Table of crystals of two elements with density of states near the Fermi level, degree of spin polarisation near the Fermi level, Fermi velocity and net spin moment per atom

Here we collect density of states near the Fermi level, degree of spin polarisation near the Fermi level, Fermi velocity and net spin moment per atom of 8 crystals of two elements, each value calculated with WC using ABINIT. Before these calculations, another method, PBEsol, relaxes the crystal structures.

| crystal | DOS within 0.2 eV of the Fermi level (states/eV per atom) | degree of spin polarisation (%) | mean Fermi velocity (×10⁵ m/s) | net moment per atom (μB) |
|---|---|---|---|---|
| CrB2 (P6/mmm) | 0.87 | 54.37 | 2.6 | 0.3 |
| CoAg (P4/mmm) | 1.10 | 71.68 | 2.9 | 0.9 |
| CoPd (P4/mmm) | 1.21 | 76.30 | 3.2 | 1.1 |
| MnCo (CsCl type) | 0.84 | 82.42 | 3.4 | 2.0 |
| FeB2 (P6/mmm) | 0.64 | 48.65 | 3.4 | 0.2 |
| MnCo (P4/mmm) | 1.12 | 33.71 | 3.6 | 0.4 |
| CoPt (P4/mmm) | 1.10 | 62.02 | 3.9 | 1.1 |
| CoSi (P4/mmm) | 0.54 | 9.14 | 4.0 | 0.2 |

The table shows the degree of spin polarisation near the Fermi level mostly following the net spin moment per atom: larger net spin moment per atom, higher degree of spin polarisation near the Fermi level. Compare MnCo (P4/mmm) with CrB2: the net spin moment per atom of MnCo (P4/mmm) is larger (0.4 μB against 0.3 μB), and still its degree of spin polarisation near the Fermi level is lower, at 33.71 % against 54.37 %.